The table lists the band gap and effective electron mass of 11 crystals that contain germanium, calculated with optB88-vdW in SIESTA 5.4.2. Crystal structures were relaxed beforehand with PBE. The mean atomic mass is not a calculated result. It follows from the chemical formula.

```json
[
  {"crystal": "SiGeTeS3", "structure": "P2", "band gap (eV)": 1.696, "electron mass (mₑ)": 0.79, "mean atomic mass (u)": 54},
  {"crystal": "GeSeS", "structure": "Cc", "band gap (eV)": 1.716, "electron mass (mₑ)": 0.37, "mean atomic mass (u)": 61},
  {"crystal": "SiGe3O8", "structure": "P2/m", "band gap (eV)": 1.604, "electron mass (mₑ)": 0.26, "mean atomic mass (u)": 31},
  {"crystal": "SiGe2SnO8", "structure": "Pm", "band gap (eV)": 1.188, "electron mass (mₑ)": 0.23, "mean atomic mass (u)": 35},
  {"crystal": "SiGeSn2O8", "structure": "P2/m", "band gap (eV)": 0.930, "electron mass (mₑ)": 0.21, "mean atomic mass (u)": 39},
  {"crystal": "Ge3SeS5", "structure": "C2", "band gap (eV)": 1.941, "electron mass (mₑ)": 0.41, "mean atomic mass (u)": 51},
  {"crystal": "SiGeO4", "structure": "C2", "band gap (eV)": 4.102, "electron mass (mₑ)": 1.50, "mean atomic mass (u)": 27},
  {"crystal": "Si2GeSnO8", "structure": "Cmmm", "band gap (eV)": 2.025, "electron mass (mₑ)": 0.28, "mean atomic mass (u)": 31},
  {"crystal": "Si2GeSn3N8", "structure": "Pm", "band gap (eV)": 1.095, "electron mass (mₑ)": 0.23, "mean atomic mass (u)": 43},
  {"crystal": "Ge2TeS3", "structure": "C2", "band gap (eV)": 1.548, "electron mass (mₑ)": 0.88, "mean atomic mass (u)": 62},
  {"crystal": "Ge2Se3S", "structure": "P1", "band gap (eV)": 1.528, "electron mass (mₑ)": 0.34, "mean atomic mass (u)": 69}
]
```

A larger effective electron mass mostly goes with a larger band gap in these crystals. A deviation: Ge2TeS3 has effective electron mass 0.88 mₑ and band gap 1.548 eV, while Si2GeSnO8 has effective electron mass 0.28 mₑ and band gap 2.025 eV. Although the effective electron mass of Ge2TeS3 is larger, its band gap is smaller. The effective electron mass ranges from 0.21 mₑ for SiGeSn2O8 to 1.50 mₑ for SiGeO4. The 4 crystals that contain tin have a mean effective electron mass of 0.24 mₑ, the remaining ones 0.65 mₑ.